**Table of films that contain arsenic with their ionisation energy, minimum direct gap and electron affinity**

I calculated the ionisation energy, minimum direct gap and electron affinity for 18 films that contain arsenic with PBEsol, using CP2K 2026.2, and put the results in the table below. Before these calculations, the structures had been relaxed with r2SCAN, which is another method.

| crystal | crystal structure | film | ionisation energy (eV) | minimum direct gap (eV) | electron affinity (eV) |
|---|---|---|---|---|---|
| PdAs2O6(11-20) | P-31m | 4.9 Å | 7.3 | 1.51 | 5.81 |
| Al4GaSb2As3(11-20) | R3m | 6.2 Å | 5.1 | 0.17 | 4.95 |
| Ga3In2As4P(11-20) | R3m | 6.1 Å | 5.0 | 0.61 | 4.68 |
| Ga2In3As3P2(11-20) | R3m | 6.2 Å | 5.0 | 0.67 | 4.60 |
| Al5As3P2(11-20) | R3m | 7.9 Å | 5.6 | 1.41 | 4.42 |
| AlAs(110) | zinc blende | 8.0 Å | 5.4 | 1.60 | 4.28 |
| Ga2BAs3(11-20) | P3m1 | 7.7 Å | 5.0 | 0.99 | 4.25 |
| Ga2BSbAs2(11-20) | P3m1 | 9.7 Å | 4.8 | 0.80 | 4.23 |
| Al2B3As5(100) | C2 | 4.1 Å | 4.5 | 0.62 | 4.18 |
| GaInAs2(11-20) | P3m1 | 10.4 Å | 5.0 | 0.88 | 4.13 |
| Al2GaAs2P(11-20) | P3m1 | 7.9 Å | 5.2 | 1.38 | 4.13 |
| Ga2SbAs(11-20) | P3m1 | 8.3 Å | 4.9 | 1.14 | 3.89 |
| Al2SbAs(11-20) | P3m1 | 12.5 Å | 4.8 | 1.10 | 3.86 |
| Al2In3As3P2(11-20) | R3m | 4.1 Å | 5.6 | 1.95 | 3.79 |
| Ga3As2P(100) | I-4m2 | 4.0 Å | 5.3 | 1.53 | 3.76 |
| Ga2AsN(100) | Pmn2_1 | 3.6 Å | 5.4 | 2.18 | 3.38 |
| BaAgAs(11-20) | P6_3/mmc | 9.1 Å | 3.4 | 0.42 | 2.96 |
| BaCdAsF(100) | P4/nmm | 4.4 Å | 3.7 | 0.81 | 2.86 |

Broadly, the crystals with a larger minimum direct gap are the ones with a higher ionisation energy, though there are exceptions. One exception is Al2SbAs(11-20) compared with Al4GaSb2As3(11-20): the minimum direct gap of Al2SbAs(11-20) is larger (1.10 eV against 0.17 eV), but its ionisation energy is lower, at 4.8 eV against 5.1 eV. At the top end for minimum direct gap is Ga2AsN(100) with 2.18 eV. At the bottom is Al4GaSb2As3(11-20) with 0.17 eV.